### Volume per atom, density and band gap of crystals that contain hydrogen

In this exercise we look at 11 crystals that contain hydrogen. For each one, the volume per atom, density and band gap were calculated with r2SCAN, using GPAW.

\begin{tabular}{lrrr}
\hline
crystal & volume per atom (Å³) & density (g/cm³) & band gap (eV) \\
\hline
KNaH2 (P4/mmm) & 18.4 & 1.445 & 3.006 \\
Al3GaH12 (R-3m) & 11.7 & 1.447 & 2.590 \\
MgCdB4H16 (Cmm2) & 8.9 & 1.663 & 5.077 \\
CaH2 (P6\_3/mmc) & 11.1 & 2.097 & 1.136 \\
GaIn3H12 (R-3m) & 15.6 & 2.836 & 0.884 \\
KLaMgH6 (P3m1) & 11.7 & 3.283 & 3.247 \\
Cs3HBr2 (P-6m2) & 43.9 & 3.530 & 3.236 \\
PbH2 (rutile) & 16.0 & 7.231 & 0.000 \\
NiH (rock salt) & 6.3 & 7.924 & 0.000 \\
HgPb2H6 (I4/mmm) & 12.6 & 9.123 & 0.000 \\
HfH2 (fluorite) & 8.7 & 11.478 & 0.000 \\
\hline
\end{tabular}

As a rule, a larger band gap tends to come with a lower density in this table, though not in every case. An exception appears with KLaMgH6 and Al3GaH12. Although KLaMgH6 has the larger band gap (3.247 eV against 2.590 eV), its density of 3.283 g/cm³ is higher than the 1.447 g/cm³ of Al3GaH12.